**Selected point defects in crystals that contain sulfur: calculated distance to the site's neighbours and maximum gap near the Fermi level**

For each of 9 point defects in crystals that contain sulfur, the table gives the distance to the site's neighbours and maximum gap near the Fermi level as calculated with r2SCAN in the unnamed plane-wave code.

| crystal | crystal structure | defect | mean distance to neighbours (Å) | max. gap near the Fermi level (eV) |
|---|---|---|---|---|
| SnS | Pnma | Be-doped, cell of 32 atoms | 2.038 | 1.23 |
| ZnS | zinc blende | 25% Co | 2.299 | 1.28 |
| CoSO4 | Cmcm | Cl-doped, cell of 36 atoms | 2.310 | 1.21 |
| Mg2AlAgS4 | I-42m | Zn-doped, cell of 40 atoms | 2.356 | 2.90 |
| SnS2 | Fd-3m | Si-doped, cell of 24 atoms | 2.357 | 1.32 |
| Cd8Se3S5 | P3m1 | 4.17% Al | 2.422 | 0.90 |
| MoSeS | – | Cl-doped, sheet, cell of 36 atoms | 2.508 | 1.61 |
| PbS | rock salt | 3.7% Mg | 2.741 | 0.79 |
| SbS2 | – | Te-doped, sheet, cell of 30 atoms | 2.761 | 1.61 |

The maximum gap near the Fermi level is largest for Zn-doped Mg2AlAgS4 and smallest for PbS with 3.7% Mg, at 2.90 eV and 0.79 eV respectively. Within this set, the maximum gap near the Fermi level gives no useful indication of the distance to the site's neighbours.